Density, mean nearest-neighbour distance and minimum optical phonon frequency for a set of crystals that contain tantalum

For 15 crystals that contain tantalum, density, mean nearest-neighbour distance and minimum optical phonon frequency were calculated with SevenNet 0.13.0 at the SevenNet-0 level, and the results are collected below.

```
crystal             density (g/cm³)  mean nearest-neighbour distance (Å)  min. optical phonon at Γ (cm⁻¹)
Ba2HfTaO6 (Fm-3m)             8.355                                 2.24                             94.4
TaCo3 (Cu3Au type)           12.308                                 2.57                            107.7
Ta2Ru9W (P4/mmm)             13.544                                 2.71                             43.9
Ca2LaTaO6 (Pmm2)              4.685                                 2.06                           -144.6
LaTaO4 (Pmn2_1)               4.273                                 1.98                            -46.0
Ta2NbGe6 (C222)               9.977                                 2.68                             72.0
NaTa2AgO6 (Amm2)              7.699                                 2.15                            -35.8
TaNbN2 (P-6m2)               11.371                                 2.23                            131.7
TaNbS5 (I4mm)                 3.001                                 2.32                            -93.7
Ta4CN (P31m)                 14.990                                 2.17                             61.8
KLiTa2O6 (C2)                 5.888                                 2.06                             51.8
TaVN2 (Imm2)                 10.623                                 2.14                            148.3
TaSnPb2O6 (P4/mmm)            9.618                                 2.20                            -96.7
TaNb2P3 (P-3m1)               7.816                                 2.53                             47.4
Li2TaNbO6 (C2)                5.110                                 2.01                             26.7
```

At 14.990 g/cm³, the density of Ta4CN is the highest in the set, while TaNbS5 comes lowest with 3.001 g/cm³. In general, the density is higher where the minimum optical phonon frequency is higher, with some exceptions. For Ba2HfTaO6 and Ta2Ru9W, things go the other way: Ba2HfTaO6 leads in minimum optical phonon frequency with 94.4 cm⁻¹ against 43.9 cm⁻¹, but its density is lower, at 8.355 g/cm³ compared with 13.544 g/cm³. Taking the 3 crystals that contain nitrogen separately, their mean density is 12.328 g/cm³, and that of the others 7.689 g/cm³. Negative values in the phonon frequency table are imaginary frequencies written with a minus sign. A structure with such a frequency is not stable in this form.